The following table holds calculated mean nearest-neighbour distance and maximum zone-centre phonon frequency without LO shift for 15 crystals that contain germanium. CP2K was used with rev-vdW-DF2 for all of them.

| crystal | mean nearest-neighbour distance (Å) | max. phonon at Γ, no LO shift (cm⁻¹) |
|---|---|---|
| GeSnSe2 (R3m) | 2.827 | 170.4 |
| TiGe (zinc blende) | 2.529 | 247.1 |
| TiGeO3 (R-3) | 1.931 | 662.8 |
| SiGe (wurtzite) | 2.424 | 395.5 |
| GePb4C3 (Amm2) | 2.415 | 455.8 |
| GeSb2Te3Se (R3m) | 2.983 | 171.7 |
| PtGe2 (fluorite) | 2.647 | 164.1 |
| Sc4GeTe7 (P-3m1) | 2.904 | 253.3 |
| NbGe (zinc blende) | 2.540 | 250.1 |
| GePb (wurtzite) | 2.784 | 172.9 |
| GeSnTeSe (R3m) | 2.888 | 168.4 |
| GeSn4C3 (Amm2) | 2.293 | 524.4 |
| BaAlGe (P-6m2) | 2.893 | 326.9 |
| GePbC2 (P3m1) | 2.073 | 568.8 |
| SrAlGe (P-6m2) | 2.814 | 344.4 |

As a rule, a larger mean nearest-neighbour distance goes with a lower maximum zone-centre phonon frequency without LO shift in this table. Compare Sc4GeTe7 with PtGe2. Sc4GeTe7 has a mean nearest-neighbour distance of 2.904 Å, PtGe2 one of 2.647 Å. Still, Sc4GeTe7 has a higher maximum zone-centre phonon frequency without LO shift, with 253.3 cm⁻¹ against 164.1 cm⁻¹. The mean nearest-neighbour distance ranges from 1.931 Å for TiGeO3 to 2.983 Å for GeSb2Te3Se.